Calculated values of density of states near the Fermi level, band gap, Fermi velocity and lattice parameter a for 6 crystals with the half-Heusler structure that contain germanium follow. Method: r2SCAN. Program: GPAW 26.7.0.

| crystal | DOS within 0.2 eV of the Fermi level (states/eV per atom) | band gap (eV) | mean Fermi velocity (×10⁵ m/s) | a (Å) |
|---|---|---|---|---|
| InCuGe | 0.226 | 0.000 | 9.225 | 6.193 |
| ScHgGe | 0.693 | 0.000 | 4.493 | 6.474 |
| ScTlGe | 0.804 | 0.000 | 4.461 | 6.717 |
| ScInGe | 0.884 | 0.000 | 4.607 | 6.634 |
| AlAgGe | 0.191 | 0.000 | 8.009 | 6.154 |
| InAuGe | 0.321 | 0.000 | 9.743 | 6.433 |

For ScTlGe the lattice parameter a is 6.717 Å, the largest lattice parameter a listed. For AlAgGe it is 6.154 Å, the smallest lattice parameter a listed. A larger lattice parameter a mostly goes with a higher density of states near the Fermi level in this table. ScTlGe has a larger lattice parameter a than ScInGe (6.717 Å against 6.634 Å). Its density of states near the Fermi level is nevertheless lower: 0.804 states/eV per atom against 0.884 states/eV per atom. The 3 crystals that contain scandium have a mean lattice parameter a of 6.608 Å, the others one of 6.260 Å.